Calculated mean nearest-neighbour distance and density of states near the Fermi level for crystals with the rock-salt structure that contain carbon

We calculated the mean nearest-neighbour distance and density of states near the Fermi level of 6 crystals with the rock-salt structure that contain carbon with r2SCAN+rVV10 in VASP, and the table collects the results. The mean atomic mass was obtained from the chemical formula rather than from the calculations.

| crystal | mean nearest-neighbour distance (Å) | mean atomic mass (u) | DOS within 0.2 eV of the Fermi level (states/eV per atom) |
|---|---|---|---|
| VC | 2.07 | 31 | 0.54 |
| NbC | 2.25 | 52 | 0.36 |
| TaC | 2.23 | 96 | 0.30 |
| TiC | 2.16 | 30 | 0.13 |
| GeC | 2.17 | 42 | 0.38 |
| ZrC | 2.35 | 52 | 0.13 |

A larger mean nearest-neighbour distance tends to go with a higher mean atomic mass in this table. For ZrC and TaC, the mean nearest-neighbour distance is 2.35 Å and 2.23 Å, and the mean atomic mass is 52 u and 96 u. Here the crystal with the larger mean nearest-neighbour distance has the lower mean atomic mass, against the tendency.